## Computed band gap, volume per atom and net spin moment per atom, crystals that contain chlorine

For 7 crystals that contain chlorine, the table gives the band gap, volume per atom and net spin moment per atom as calculated with PBEsol in Quantum ESPRESSO 7.5.

```
crystal              band gap (eV)  volume per atom (Å³)  net moment per atom (μB)
Mg2Cr2P2BrCl (Cmm2)          0.000                23.307                       1.0
Cs2MnTlCl6 (Fm-3m)           0.000                29.392                       0.4
CaVCl5 (C2/c)                0.000                24.844                       0.3
MgCrPCl (Pmm2)               0.000                22.144                       1.0
Mn2PCl (R-3m)                0.000                15.572                       1.4
CsMnCl3 (R3m)                1.707                26.468                       0.3
K4Na2MnCl8 (I4/mmm)          2.469                28.650                       0.3
```

At the top of the range for volume per atom stands Cs2MnTlCl6 with 29.392 Å³. At the bottom stands Mn2PCl with 15.572 Å³. The table shows a tendency for volume per atom to fall where net spin moment per atom rises. The tendency does not hold for Cs2MnTlCl6 and CaVCl5. With 0.4 μB against 0.3 μB, Cs2MnTlCl6 has the larger net spin moment per atom, yet its volume per atom (29.392 Å³) is larger than that of CaVCl5 (24.844 Å³). A mean volume per atom of 20.341 Å³ holds for the 3 crystals that contain phosphorus, against 27.338 Å³ for the remaining ones. PBEsol usually gives band gaps that are smaller than the measured values.